**Table of band gap, density and mean nearest-neighbour distance for crystals that contain magnesium**

The table lists the band gap, density and mean nearest-neighbour distance of 12 crystals that contain magnesium, calculated with AM05 in SIESTA. The mean atomic mass is not a result of the calculations but follows from the formula.

| crystal | band gap (eV) | density (g/cm³) | mean atomic mass (u) | mean nearest-neighbour distance (Å) |
|---|---|---|---|---|
| MgAg (CsCl type) | 0.000 | 6.1 | 66.1 | 2.854 |
| MgZn6CdO8 (Pm) | 0.826 | 5.5 | 41.1 | 1.989 |
| Mg2Zn5CdO8 (Pm) | 0.922 | 5.2 | 38.5 | 1.983 |
| MgZn2O3 (Cm) | 1.464 | 4.7 | 33.8 | 1.979 |
| KMgBi (P4/nmm) | 0.458 | 4.5 | 90.8 | 3.226 |
| BaMg2Sb2 (P-3m1) | 1.132 | 4.5 | 85.9 | 3.019 |
| Mg3ZnTe2SeS (Pm) | 1.403 | 3.7 | 63.1 | 2.555 |
| Mg4SiGeO8 (P3m1) | 3.745 | 3.5 | 23.3 | 1.822 |
| YMg (CsCl type) | 0.000 | 3.5 | 56.6 | 3.265 |
| Mg2TeS (P-4m2) | 1.917 | 3.1 | 52.1 | 2.586 |
| Mg6As2PBr3 (R32) | 0.578 | 3.0 | 47.2 | 2.686 |
| Mg2PBr (P-6m2) | 0.743 | 2.6 | 39.9 | 2.675 |

A higher mean atomic mass mostly goes with a larger mean nearest-neighbour distance. A counterexample is Mg3ZnTe2SeS, whose mean atomic mass of 63.1 u is higher than the 47.2 u of Mg6As2PBr3, while its mean nearest-neighbour distance, 2.555 Å, is smaller than the 2.686 Å found for Mg6As2PBr3. The mean nearest-neighbour distance ranges from 1.822 Å for Mg4SiGeO8 to 3.265 Å for YMg.